### Crystals that contain nickel compared by density, formation energy and mean nearest-neighbour distance

The table lists the density, formation energy and mean nearest-neighbour distance of 19 crystals that contain nickel, calculated with MACE-MPA-0 in MACE.

| crystal | structure | density (g/cm³) | formation energy (eV/atom) | mean nearest-neighbour distance (Å) |
|---|---|---|---|---|
| Ni3PtPb4 | R3m | 12.532 | 0.1221 | 2.74 |
| TaNiGe | P4/nmm | 10.999 | -0.1606 | 2.48 |
| Ti2NiCu3W2 | I4mm | 10.599 | 0.0113 | 2.58 |
| InNiAuSn | P3m1 | 9.976 | -0.2079 | 2.66 |
| NiAg3 | Cu3Au type | 9.749 | 0.1881 | 2.84 |
| InNi2Sb | Pmn2_1 | 8.759 | -0.1431 | 2.60 |
| Ni3PdSiGe3 | Pm | 7.846 | -0.3651 | 2.37 |
| FeNiB | Cm | 7.764 | -0.2499 | 2.12 |
| TiNiSb | half-Heusler | 7.327 | -0.5896 | 2.56 |
| TiZn2Ni | Heusler | 7.294 | -0.2218 | 2.60 |
| FeNiB2 | Amm2 | 7.221 | -0.2659 | 1.95 |
| LaGaInNi | Cmmm | 7.147 | -0.5279 | 2.68 |
| Ti2NiWSi4 | Pm | 6.755 | -0.4639 | 2.41 |
| BaNi2As2 | I4/mmm | 6.651 | -0.6510 | 2.57 |
| CoNi3Si4 | R3 | 6.526 | -0.5033 | 2.34 |
| LiMg2In2Ni3 | P-4m2 | 6.222 | -0.2209 | 2.70 |
| CoNi2Si4Ge2 | Imm2 | 5.697 | -0.3086 | 2.36 |
| Co3Ni2Si10 | C2/m | 4.858 | -0.4599 | 2.32 |
| La2NiSiS6 | P4/mmm | 4.760 | -1.0967 | 2.45 |

No crystal in the table exceeds the formation energy of NiAg3, which is 0.1881 eV/atom, and none falls below that of La2NiSiS6, which is -1.0967 eV/atom. With some exceptions, the crystals with higher formation energies are also those with higher densities. Compare LiMg2In2Ni3 (formation energy -0.2209 eV/atom, density 6.222 g/cm³) with TiNiSb (formation energy -0.5896 eV/atom, density 7.327 g/cm³). The formation energy is higher for LiMg2In2Ni3, but the density is lower, contrary to the tendency. Another exception is CoNi2Si4Ge2. Its formation energy of -0.3086 eV/atom is higher than the -0.5279 eV/atom of LaGaInNi, yet its density, 5.697 g/cm³, is lower than that of LaGaInNi (7.147 g/cm³). Of the crystals in the table, 6 contain silicon. Their mean formation energy is -0.5329 eV/atom, against -0.2244 eV/atom for the remaining crystals.